The table below lists the mean nearest-neighbour distance and formation energy of 15 crystals that contain gold, all calculated with PET-OMat-S in UPET.

| crystal | structure | mean nearest-neighbour distance (Å) | formation energy (eV/atom) |
|---|---|---|---|
| Ga2Au | antifluorite | 2.68 | -0.25 |
| Au2Pd | Cmcm | 2.86 | -0.11 |
| AgAu | Imma | 2.93 | -0.06 |
| AgAu2 | Cmcm | 2.93 | -0.06 |
| LiAlCuAu | F-43m | 2.64 | -0.33 |
| Ag3Au | Cmmm | 2.93 | -0.04 |
| AuPdSn6Bi2 | P2 | 2.87 | -0.13 |
| ErAu | Cmcm | 2.97 | -0.92 |
| Cs2GaAuI6 | P4/mmm | 3.14 | -0.90 |
| LiAu | I4_1/amd | 2.79 | -0.51 |
| CoCuAuPt | Pmm2 | 2.64 | 0.00 |
| ThAl2Au2 | P4/nmm | 2.71 | -0.73 |
| InCu2Au2 | P3m1 | 2.72 | 0.09 |
| In8AuSb | C222 | 2.93 | -0.07 |
| LiAuBr2 | R-3m | 2.84 | -0.72 |

Within this set, the mean nearest-neighbour distance does not follow the formation energy in any obvious way. Splitting the table into the 3 crystals that contain silver and the rest gives mean values of formation energy of -0.05 eV/atom and -0.38 eV/atom, respectively.